**Calculated electron affinity, band gap, surface energy and ionisation energy for films that contain aluminium**

We calculated the electron affinity, band gap, surface energy and ionisation energy of 11 films that contain aluminium with LDA, using the unnamed plane-wave code, and collect the values below.

| crystal | crystal structure | film | electron affinity (eV) | band gap (eV) | surface energy (J/m²) | ionisation energy (eV) |
|---|---|---|---|---|---|---|
| AlN(110) | zinc blende | 9.2 Å | 3.21 | 2.7 | 2.6 | 5.906 |
| GaAlP2(11-20) | P3m1 | 5.7 Å | 4.81 | 1.1 | 1.0 | 5.890 |
| AlAs(10-10) | wurtzite | 3.5 Å | 3.39 | 2.4 | 0.7 | 5.811 |
| Al2GaP3(11-20) | P3m1 | 5.8 Å | 5.37 | 0.4 | 1.1 | 5.736 |
| AlInP2(11-20) | R3m | 8.0 Å | 4.39 | 1.3 | 0.9 | 5.658 |
| AlAgTe2(110) | I-42d | 6.6 Å | 4.99 | 0.6 | 0.4 | 5.583 |
| Al2Ga2As3P(11-20) | R3m | 7.9 Å | 4.42 | 1.0 | 0.9 | 5.440 |
| Al2GaInN4(100) | I-4 | 11.3 Å | 4.67 | 0.3 | 2.8 | 4.965 |
| Al2InBSb4(11-20) | R3m | 8.4 Å | 4.32 | 0.6 | 0.5 | 4.883 |
| Al4C3(11-20) | R-3m | 5.0 Å | 4.61 | 0.2 | 2.2 | 4.848 |
| AlGaBiAs(11-20) | R3m | 12.6 Å | 4.32 | 0.3 | 0.5 | 4.608 |

At the top of the ionisation energy range stands AlN(110) with 5.906 eV. At the bottom stands AlGaBiAs(11-20) with 4.608 eV. The band gap and the ionisation energy tend to move together. Where the band gap is larger, the ionisation energy is mostly higher too.

Compare Al2Ga2As3P(11-20) and Al2GaP3(11-20): the band gap is 1.0 eV for Al2Ga2As3P(11-20) and 0.4 eV for Al2GaP3(11-20), while the ionisation energy is 5.440 eV and 5.736 eV. Against the tendency, the ionisation energy of Al2Ga2As3P(11-20) is lower. Among the 4 crystals that contain phosphorus, the ionisation energy averages 5.681 eV. Outside this group the average is 5.229 eV.